## Crystals of space group P-3m1: band gap and effective electron mass

This table gives calculated values of band gap and effective electron mass for 9 crystals of space group P-3m1. The calculations were done with r2SCAN+D3(BJ) in the unnamed plane-wave code. Calculations of this kind do not tell us whether all of these crystals can actually be made, and some exist only on paper.

| crystal | band gap (eV) | electron mass (mₑ) |
|---|---|---|
| Zr3Hf4TiS16 | 0.9 | 0.7 |
| AlInCu2Se4 | 1.0 | 0.3 |
| LuInCu2O4 | 1.0 | 0.5 |
| V2Pd3S8 | 1.0 | 0.9 |
| AlInCu2O4 | 1.1 | 0.6 |
| Al2Cd2Se5 | 1.1 | 0.2 |
| HfSnS4 | 1.4 | 0.6 |
| Sn2SeS3 | 1.5 | 0.5 |
| ZrW2O8 | 4.0 | 0.8 |

Of the crystals in the table, ZrW2O8 has the largest band gap, at 4.0 eV, and Zr3Hf4TiS16 has the smallest, at 0.9 eV. There is no clear link between the band gap and the effective electron mass among these crystals. Among the crystals in the table, 3 contain oxygen. Their mean band gap is 2.0 eV, whereas the mean for the others is 1.1 eV.